Calculated gap between filled and empty levels, distance to the site's neighbours and change in volume per atom of germanium-doped crystals that contain carbon

Calculated values of gap between filled and empty levels, distance to the site's neighbours and change in volume per atom are given below for 6 germanium-doped crystals that contain carbon. All calculations were performed with GFN1-xTB in tblite 0.8.0.

```
crystal	crystal structure	defect	gap between filled and empty levels (eV)	mean distance to neighbours (Å)	change in volume (%)
Si5PbC6	Cm	Ge-doped, cell of 24 atoms	1.7	2.06	0.57
Si5SnC6	P31m	Ge-doped, cell of 36 atoms	2.9	2.02	0.40
Si3SnC4	P3m1	Ge-doped, cell of 32 atoms	2.1	2.00	0.56
Si4SnC5	Cm	Ge-doped, cell of 30 atoms	1.9	2.00	0.57
SiC7	P-43m	Ge-doped, cell of 32 atoms	3.3	1.99	5.72
C	diamond	Ge-doped, cell of 54 atoms	5.6	1.79	3.93
```

Of the listed crystals, Ge-doped Si5PbC6 has the largest distance to the site's neighbours, at 2.06 Å, and Ge-doped C the smallest, at 1.79 Å. Where the gap between filled and empty levels is larger, the distance to the site's neighbours is usually smaller. Not all crystals follow this pattern. For Ge-doped Si5SnC6, the gap between filled and empty levels is 2.9 eV and thus larger than the 1.9 eV of Ge-doped Si4SnC5, while the distance to the site's neighbours of Ge-doped Si5SnC6 (2.02 Å) is larger than that of Ge-doped Si4SnC5 (2.00 Å).